Each row of the table is one of 8 crystals of space group P4/mmm that contain oxygen, and the columns give the elastic constant C13 and density of states near the Fermi level. These values were obtained by calculation with r2SCAN in VASP.

\begin{tabular}{lrr}
\hline
crystal & C13 (GPa) & DOS within 0.2 eV of the Fermi level (states/eV per atom) \\
\hline
SrAuO2 & 31.3 & 0.114 \\
BaTaPO2 & 46.9 & 0.159 \\
SrCuO2 & 48.2 & 0.175 \\
InAgO & 51.7 & 0.150 \\
SrNiO2 & 58.8 & 0.467 \\
Ti2Pb2O5 & 66.0 & 0.291 \\
Sr2Ti2O5 & 75.0 & 0.335 \\
CdCoO2 & 105.8 & 0.219 \\
\hline
\end{tabular}

Of all the crystals listed, SrNiO2 has the highest density of states near the Fermi level and SrAuO2 the lowest density of states near the Fermi level, with 0.467 states/eV per atom and 0.114 states/eV per atom. There is a tendency here, though not a strict law. A higher elastic constant C13 generally goes with a higher density of states near the Fermi level. The trend breaks for CdCoO2 and SrNiO2: CdCoO2 has a higher elastic constant C13 (105.8 GPa, against 58.8 GPa for SrNiO2), but the density of states near the Fermi level of CdCoO2 is lower, at 0.219 states/eV per atom against 0.467 states/eV per atom.